# Results for crystals of three elements: band gap, effective electron mass and effective hole mass

Below are 6 crystals of three elements, each with its band gap, effective electron mass and effective hole mass as calculated with WC in FLEUR MaX-R8.1. The crystal structures come from a prior relaxation with PBE. Measured band gaps are usually larger than those from WC.

| crystal | band gap (eV) | electron mass (mₑ) | hole mass (mₑ) |
|---|---|---|---|
| Al2PN (P-4m2) | 1.29 | 0.33 | 0.5 |
| Ga2CS (R3m) | 0.84 | 0.32 | 0.3 |
| Sr4Sb2O (I4/mmm) | 0.97 | 0.22 | 0.3 |
| GeSn3O8 (Cmmm) | 0.53 | 0.16 | 1.5 |
| Zn4HgS5 (R3m) | 0.71 | 0.12 | 0.4 |
| Ge2PbTe3 (P-3m1) | 0.49 | 0.10 | 0.1 |

The band gap ranges from 0.49 eV for Ge2PbTe3 to 1.29 eV for Al2PN. Crystals with a larger band gap mostly have a larger effective electron mass as well. Counter to this tendency, the effective electron mass of Sr4Sb2O (0.22 mₑ) is smaller than that of Ga2CS (0.32 mₑ), even though the band gap of Sr4Sb2O is larger (0.97 eV vs 0.84 eV).